The mean nearest-neighbour distance and energy above the bulk shown for the following 7 sheets that contain lead were obtained by calculation, with PBE+D3(BJ) as the method and Quantum ESPRESSO as the code.

| crystal | form | mean nearest-neighbour distance (Å) | energy above the bulk (J/m²) |
|---|---|---|---|
| SnPbI4 | single layer | 3.203 | 0.201 |
| PbO | 4 layers | 2.246 | 0.415 |
| Sn2Pb2Se3S3 | single layer | 2.687 | 0.423 |
| HgPbTe2 | 3 layers | 2.906 | 0.374 |
| PbI2 | 4 layers | 3.239 | 0.208 |
| SnPbO2 | single layer | 2.279 | 0.463 |
| ZnPbTe2 | single layer | 2.768 | 0.331 |

The energy above the bulk is highest for SnPbO2 and lowest for SnPbI4, with values of 0.463 J/m² and 0.201 J/m². In most cases, a crystal whose mean nearest-neighbour distance is larger has a lower energy above the bulk. The trend does not hold for Sn2Pb2Se3S3 and PbO. Although Sn2Pb2Se3S3 has a larger mean nearest-neighbour distance (2.687 Å versus 2.246 Å), its energy above the bulk is higher, at 0.423 J/m² compared with 0.415 J/m².